# Crystals that contain boron: density and Debye temperature

Table contents: density and Debye temperature of 9 crystals that contain boron, from PET-MAD-S 1.6 calculations performed with UPET.

```
crystal,structure,density (g/cm³),elastic Debye temperature (K)
B8PN7,Cm,3.4,1682.8
AlB5As2P4,P3m1,3.6,735.0
LaB6,Pm-3m,4.7,666.6
MgHfB4,Immm,7.0,690.8
BP,wurtzite,3.0,1051.8
In4B4As3P5,Pmm2,4.9,400.2
Ga3BP4,P-43m,4.0,511.7
GaB6Sb2As5,R3m,5.5,511.2
Ga4B2Sb3P3,P1,5.2,390.6
```

The density ranges from 3.0 g/cm³ for BP to 7.0 g/cm³ for MgHfB4. Crystals with a higher density tend to have a lower Debye temperature. MgHfB4 deviates from this trend: its density (7.0 g/cm³) exceeds that of In4B4As3P5 (4.9 g/cm³), yet its Debye temperature (690.8 K) is higher than that of In4B4As3P5 (400.2 K). Averaged over the 6 crystals that contain phosphorus, the density is 4.0 g/cm³. The other crystals average 5.7 g/cm³.